We calculated the effective electron mass, band gap and effective hole mass of 9 single layers with r2SCAN+rVV10, using VASP, and collected the results in the table below. The geometries used here had been relaxed with r2SCAN+D3(BJ) first.

<table>
<tr><th>crystal</th><th>electron mass (mₑ)</th><th>band gap (eV)</th><th>hole mass (mₑ)</th></tr>
<tr><td>LuBiS2O</td><td>0.13</td><td>1.0</td><td>0.09</td></tr>
<tr><td>WSeS</td><td>0.31</td><td>1.8</td><td>0.41</td></tr>
<tr><td>InS</td><td>0.25</td><td>2.3</td><td>4.04</td></tr>
<tr><td>In2TeSe</td><td>0.19</td><td>1.8</td><td>3.52</td></tr>
<tr><td>GaIn3Te4</td><td>0.21</td><td>1.7</td><td>3.15</td></tr>
<tr><td>CrGeTe3</td><td>0.34</td><td>0.7</td><td>0.21</td></tr>
<tr><td>W2SeS3</td><td>0.31</td><td>1.9</td><td>0.41</td></tr>
<tr><td>Mo4Se7S</td><td>0.51</td><td>1.6</td><td>0.60</td></tr>
<tr><td>BiSb5Te7Se2</td><td>0.13</td><td>0.8</td><td>0.40</td></tr>
</table>

As a rule, a larger effective hole mass comes with a larger band gap here, with some exceptions. GaIn3Te4 and W2SeS3 run the other way. The effective hole mass of GaIn3Te4, at 3.15 mₑ, is larger than the 0.41 mₑ of W2SeS3, yet the band gap of GaIn3Te4 is smaller, at 1.7 eV against 1.9 eV. The range of band gap runs from 0.7 eV for CrGeTe3 up to 2.3 eV for InS.